This page collects 14 crystals of space group Imma that contain oxygen together with their volume per atom and density, which we calculated with PBEsol using VASP 6.6.1. Note on the columns: the mean atomic mass follows from the formula alone and does not depend on the calculations.

| crystal | volume per atom (Å³) | density (g/cm³) | mean atomic mass (u) |
|---|---|---|---|
| LiMg2O4 | 9.670 | 2.93 | 17.08 |
| MgTiO3 | 10.092 | 3.95 | 24.03 |
| ScZnAlO4 | 10.638 | 4.49 | 28.76 |
| AlGaO3 | 9.150 | 5.25 | 28.94 |
| MgGa2O4 | 10.166 | 5.31 | 32.54 |
| YAlO3 | 10.075 | 5.40 | 32.78 |
| ZnAlInO4 | 11.105 | 5.79 | 38.74 |
| Mg2HfO4 | 11.620 | 5.94 | 41.59 |
| Ca3GeO | 20.497 | 3.38 | 41.77 |
| WMoO6 | 13.946 | 5.59 | 46.97 |
| HfSnO4 | 15.116 | 6.61 | 60.20 |
| PbTiO3 | 12.054 | 8.35 | 60.61 |
| BaZrPb2O7 | 14.498 | 7.86 | 68.63 |
| LaLuO3 | 14.540 | 8.27 | 72.38 |

The mean atomic mass and the volume per atom broadly move together here, with a higher mean atomic mass typically paired with a larger volume per atom. One exception to this is YAlO3, which has a higher mean atomic mass than ScZnAlO4 (32.78 u against 28.76 u), yet its volume per atom of 10.075 Å³ is smaller than the 10.638 Å³ of ScZnAlO4. PbTiO3 and Ca3GeO also go against the tendency. The mean atomic mass of PbTiO3 is higher at 60.61 u, compared with 41.77 u for Ca3GeO, but its volume per atom is smaller, 12.054 Å³ against 20.497 Å³. Mg2HfO4 and Ca3GeO match closely in mean atomic mass (41.59 u versus 41.77 u) but are well apart in volume per atom, where Mg2HfO4 has 11.620 Å³ and Ca3GeO has 20.497 Å³. The largest volume per atom in the table belongs to Ca3GeO (20.497 Å³), and the smallest to AlGaO3 (9.150 Å³).